We now look at 18 films that contain aluminium. Their density of states near the Fermi level, work function and mean nearest-neighbour distance, as given below, come from PBEsol calculations carried out in GPAW.

```
crystal	crystal structure	film	DOS within 0.2 eV of the Fermi level (states/eV per atom)	work function (eV)	mean nearest-neighbour distance (Å)
AlMoB(001)	Cmcm	6.2 Å	0.68	4.48	2.152
VAl3(100)	I4/mmm	5.6 Å	0.69	4.48	2.645
AlCu3(100)	Pmmn	8.3 Å	0.39	4.88	2.542
YVAl6(100)	I4mm	4.0 Å	0.90	3.88	2.685
Li9Al4(001)	C2/m	15.5 Å	0.27	2.92	2.694
TiAlCoCu(110)	Pmm2	8.7 Å	1.00	4.49	2.409
Al3Rh(110)	P4/mmm	10.1 Å	0.59	4.56	2.610
Al6CuRu2(100)	C2/m	12.5 Å	0.37	3.96	2.569
AlCo(10-10)	R-3m	5.4 Å	0.91	4.29	2.377
Al3CoNi2(110)	P4/mmm	6.0 Å	0.63	4.84	2.428
Li4AlCu2Ag(11-20)	R-3m	10.6 Å	0.40	3.38	2.515
AlBP2(100)	C2/m	11.7 Å	0.22	5.31	2.006
Al4Ga(001)	C2/m	18.2 Å	0.41	4.23	2.790
TiAl2(010)	Cmmm	6.0 Å	0.43	4.32	2.721
Al3B2N5(001)	–	10 Å, B at the surface	0.10	7.13	1.786
AlRu3(010)	Immm	6.5 Å	1.02	5.01	2.524
AlB2(11-20)	–	8 Å, Al at the surface	0.18	4.90	1.910
Al3InAs4(100)	I4/mmm	5.4 Å	0.46	4.93	2.579
```

The mean nearest-neighbour distance does not follow the density of states near the Fermi level in any clear way across this table.